Results for crystals that contain selenium: effective electron masses

Using GPAW at the PW91 level, we calculated the effective electron masses of 6 crystals that contain selenium. The results are tabulated below. The geometries used here were obtained from an earlier relaxation with rev-vdW-DF2. The mean atomic mass in the table is not a calculated result but follows directly from the chemical formula.

```
crystal     structure  mean atomic mass (u)  electron mass (mₑ)
Ge2SeS             Cc                  64.1                0.25
Ge2SeS         P2_1/m                  64.1                0.25
GeSnSeS        Pmc2_1                  75.6                0.31
Sn3Se5S          P3m1                  87.0                0.29
W2Mo2Te7Se       P3m1                 127.6                0.60
Pb4TeSe2S          Pm                 143.3                0.33
```

Sorting the table by effective electron mass shows the mean atomic mass generally increasing as well, with some exceptions. Compare GeSnSeS with Sn3Se5S: the former has the larger effective electron mass, at 0.31 mₑ against 0.29 mₑ, but its mean atomic mass of 75.6 u is lower than the 87.0 u of Sn3Se5S. For the 3 entries that contain germanium, the mean effective electron mass comes to 0.27 mₑ. For all other entries it is 0.41 mₑ.